**Density and mean nearest-neighbour distance of crystals of space group C2/m**

The table below lists the density and mean nearest-neighbour distance of 9 crystals of space group C2/m, calculated with PBE+D3(BJ) in VASP 6.6.1. The column of mean atomic masses is derived from the formulas and is independent of the calculations.

| crystal | mean atomic mass (u) | density (g/cm³) | mean nearest-neighbour distance (Å) |
|---|---|---|---|
| SrPbI2Br2 | 118 | 4.804 | 3.1187 |
| Bi4Te3 | 174 | 8.531 | 3.1004 |
| NaBiCl4 | 62 | 3.695 | 2.7301 |
| Ti2SiTe6 | 99 | 6.410 | 2.7211 |
| TlAuCl4 | 91 | 5.646 | 2.6457 |
| CdSbSe3 | 94 | 5.753 | 2.5754 |
| Ta2Se3S2 | 95 | 7.240 | 2.4649 |
| NbMoS4 | 53 | 4.897 | 2.4157 |
| GaCl3 | 44 | 3.138 | 2.3843 |

The highest density in the set belongs to Bi4Te3 (8.531 g/cm³), and the lowest belongs to GaCl3 (3.138 g/cm³). As a rule, though with exceptions, a crystal whose mean atomic mass is higher also has a higher density. Not every pair follows it, however. For SrPbI2Br2 the mean atomic mass is 118 u and for CdSbSe3 it is 94 u, so SrPbI2Br2 has the higher mean atomic mass, but its density of 4.804 g/cm³ is lower than the 5.753 g/cm³ found for CdSbSe3. Since density is mean atomic mass over volume per atom, the larger volume per atom of SrPbI2Br2, 40.813 Å³ compared with 27.193 Å³ in CdSbSe3, outweighs its heavier atoms and makes it the less dense crystal.